The table lists volume per atom, longitudinal speed of sound, Debye temperature and Poisson's ratio for 8 crystals that contain selenium. All values were calculated with LDA in the unnamed code.

```
crystal       structure  volume per atom (Å³)  longitudinal speed of sound (km/s)  elastic Debye temperature (K)  Poisson's ratio
Sn2SeS3            R-3m                23.194                                4.00                         271.06           0.2402
GeSnSeS3           C2/m                21.322                                4.29                         294.74           0.2507
GeSnPb2Se4       P4/mmm                25.693                                3.80                         244.85           0.2537
Sn2Pb2Se3S       I4/mmm                26.027                                3.77                         236.99           0.2689
Zn2Cd4Te4SeS         C2                28.206                                3.64                         193.51           0.3476
FeRuSe4            P2/m                16.599                                5.99                         456.10           0.2341
Ge2SeS3            R-3m                19.322                                4.56                         308.98           0.2856
Ge2SnPbSe4       P4/mmm                24.100                                4.13                         276.19           0.2390
```

Crystals with a higher Debye temperature mostly have a smaller volume per atom. Compare Ge2SnPbSe4 and Sn2SeS3. For Ge2SnPbSe4, the Debye temperature is 276.19 K, for Sn2SeS3 it is 271.06 K. So the Debye temperature of Ge2SnPbSe4 is higher. But the volume per atom of Ge2SnPbSe4, 24.100 Å³, is larger than that of Sn2SeS3, 23.194 Å³. Split the table by whether the crystals contain lead. The 3 that do have a mean volume per atom of 25.273 Å³. The others have a mean of 21.729 Å³.